# Table of shear modulus, elastic constant C33 and Debye temperature for crystals that contain strontium

9 crystals that contain strontium were calculated with LDA in SIESTA 5.4.2. The table gives their shear modulus, elastic constant C33 and Debye temperature.

| crystal | shear modulus (GPa) | C33 (GPa) | elastic Debye temperature (K) |
|---|---|---|---|
| SrMg2Bi2 (P-3m1) | 26.1 | 66 | 219.46 |
| SrPbSe2 (R-3m) | 29.7 | 81 | 230.55 |
| BaSrW2O8 (I-4) | 30.4 | 100 | 288.97 |
| SrSi2 (R-3m) | 40.8 | 100 | 398.51 |
| SrAgO2 (P4/mmm) | 62.8 | 155 | 420.58 |
| Sr2TiIrO6 (P4/mmm) | 104.2 | 391 | 553.94 |
| BaSrNb2O6 (P4/mmm) | 104.1 | 416 | 565.79 |
| Sr2TiNbO6 (P4/mmm) | 114.7 | 405 | 649.76 |
| SrTiO3 (I4/mcm) | 104.8 | 378 | 653.21 |

As a rule, the entries with higher Debye temperatures also show higher shear moduli. The trend breaks for BaSrNb2O6 and Sr2TiIrO6. Although the Debye temperature of BaSrNb2O6 is higher, at 565.79 K against 553.94 K, its shear modulus of 104.1 GPa is lower than the 104.2 GPa of Sr2TiIrO6.